# Calculated maximum shift of a host atom and density of states near the Fermi level of carbon vacancies

Calculated maximum shift of a host atom and density of states near the Fermi level are given for 12 carbon vacancies, using PBEsol as implemented in Quantum ESPRESSO 7.5.

| crystal | crystal structure | defect | max. shift of a host atom (Å) | DOS within 0.4 eV of the Fermi level (states/eV per atom) |
|---|---|---|---|---|
| Zr3HfC3N | R3m | C vacancy (site 2 of 3), cell of 31 atoms | 0.071 | 0.23 |
| Ti3WC4 | R-3m | C vacancy (next to 3 Ti and 3 W), cell of 31 atoms | 0.062 | 0.27 |
| HfTiCN | R3m | C vacancy (next to 6 Ti), cell of 31 atoms | 0.119 | 0.28 |
| TiSiGeC | P3m1 | C vacancy, cell of 35 atoms | 0.305 | 0.28 |
| ZrNbC2 | R-3m | C vacancy, cell of 27 atoms | 0.114 | 0.28 |
| Zr2HfCN2 | P-3m1 | C vacancy, cell of 23 atoms | 0.064 | 0.29 |
| Hf2InC | P6_3/mmc | C vacancy, cell of 31 atoms | 0.067 | 0.35 |
| ZrNb3C2N2 | P3m1 | C vacancy (next to 3 Nb and 3 Zr), cell of 31 atoms | 0.062 | 0.39 |
| Nb2C | Pnma | C vacancy, cell of 23 atoms | 0.068 | 0.60 |
| Zr3CN | R32 | C vacancy, cell of 29 atoms | 0.094 | 0.61 |
| TiMoC | P3m1 | C vacancy, cell of 26 atoms | 0.112 | 0.67 |
| NbVC | P3m1 | C vacancy, cell of 26 atoms | 0.117 | 0.72 |

The tabulated values show no consistent link between maximum shift of a host atom and density of states near the Fermi level. With 0.72 states/eV per atom, the density of states near the Fermi level of the C vacancy in NbVC is the highest in the set. At the other end, the C vacancy in Zr3HfC3N has 0.23 states/eV per atom.

The C vacancy in Hf2InC and the C vacancy in Nb2C have nearly equal maximum shifts of a host atom (0.067 Å and 0.068 Å) but clearly different densities of states near the Fermi level (0.35 states/eV per atom and 0.60 states/eV per atom). The 4 crystals that contain hafnium have a mean density of states near the Fermi level of 0.29 states/eV per atom, the others 0.48 states/eV per atom.